## Calculated mean nearest-neighbour distance, density and formation energy for crystals of space group I4/mmm that contain antimony

We start from 12 crystals of space group I4/mmm that contain antimony. For each of them the table gives the mean nearest-neighbour distance, density and formation energy, calculated at the PBEsol level with the unnamed code.

| crystal | mean nearest-neighbour distance (Å) | density (g/cm³) | formation energy (eV/atom) |
|---|---|---|---|
| K5Ba2Sb3 | 3.5759 | 3.236 | -0.60 |
| BaNbSb2 | 3.0232 | 6.803 | -0.57 |
| Zr2Sb | 2.9017 | 7.684 | -0.72 |
| InPd4Sn2Sb | 2.7125 | 9.258 | -0.25 |
| InCu4Sn2Sb | 2.6640 | 7.925 | 0.20 |
| Ni4Sn2BiSb | 2.5812 | 9.322 | 0.08 |
| InNi4Sn2Sb | 2.5795 | 8.480 | 0.08 |
| GaNi4Sn2Sb | 2.4853 | 8.294 | 0.06 |
| Ni4CuSn2Sb | 2.4752 | 8.464 | 0.21 |
| NbSb5O6 | 2.1857 | 6.798 | -0.85 |
| Nb5SbO6 | 2.0805 | 7.266 | -1.81 |
| Li3SbO4 | 2.0110 | 4.669 | -1.85 |

- Compare the density with the formation energy: where one is higher, the other is usually higher too.
- The tendency does not hold for InPd4Sn2Sb and InCu4Sn2Sb. The density of InPd4Sn2Sb is higher, 9.258 g/cm³ against 7.925 g/cm³, but its formation energy, -0.25 eV/atom, is lower than that of InCu4Sn2Sb, 0.20 eV/atom.
- Averaged over the 3 crystals that contain oxygen, the formation energy is -1.50 eV/atom. For the remaining crystals the average is -0.17 eV/atom.
- Of the crystals in the table, Ni4CuSn2Sb has the highest formation energy, 0.21 eV/atom, and Li3SbO4 has the lowest, -1.85 eV/atom.